Listed below are 13 point defects in crystals that contain oxygen with their distance to the site's neighbours, maximum atomic spin moment and maximum gap near the Fermi level. All values were calculated with HSE06, using the unnamed code.

| crystal | crystal structure | defect | mean distance to neighbours (Å) | max. spin moment of an atom (μB) | max. gap near the Fermi level (eV) |
|---|---|---|---|---|---|
| Na3InP2O8 | C2/m | N-doped, cell of 42 atoms | 1.647 | 0.57 | 2.8 |
| AlAgO2 | Pna2_1 | Zn-doped, cell of 32 atoms | 1.956 | 0.41 | 1.4 |
| CdSiSnO5 | C2/c | In-doped, cell of 32 atoms | 2.014 | 0.41 | 2.0 |
| Mg2SiO4 | P-3m1 | 12.5% In | 2.048 | 0.84 | 3.8 |
| In2O3 | R-3c | 6.25% Cu | 2.053 | 1.07 | 2.6 |
| Sc2Ge2O7 | C2/m | Bi-doped, cell of 33 atoms | 2.064 | 0.25 | 2.5 |
| Ni2SiO4 | spinel | Cu-doped, cell of 28 atoms | 2.081 | 1.74 | 2.8 |
| BiFeO3 | R3c | Ag-doped, cell of 40 atoms | 2.149 | 4.06 | 1.9 |
| InGaZnO4 | R3m | Ag-doped, cell of 28 atoms | 2.194 | 0.81 | 1.7 |
| LiNbO3 | R3c | Cd-doped, cell of 40 atoms | 2.227 | 0.81 | 2.2 |
| Ta2VO6 | P4_2/mnm | S-doped, cell of 36 atoms | 2.317 | 2.39 | 1.4 |
| TaBiO4 | P-1 | Ge-doped, cell of 24 atoms | 2.433 | 0.20 | 2.0 |
| Y2O3 | Ia-3 | P-doped, cell of 40 atoms | 2.559 | 0.36 | 1.9 |

No clear pattern links the maximum atomic spin moment to the maximum gap near the Fermi level among these crystals. The smallest maximum atomic spin moment is that of Ge-doped TaBiO4, 0.20 μB. The largest is that of Ag-doped BiFeO3, 4.06 μB.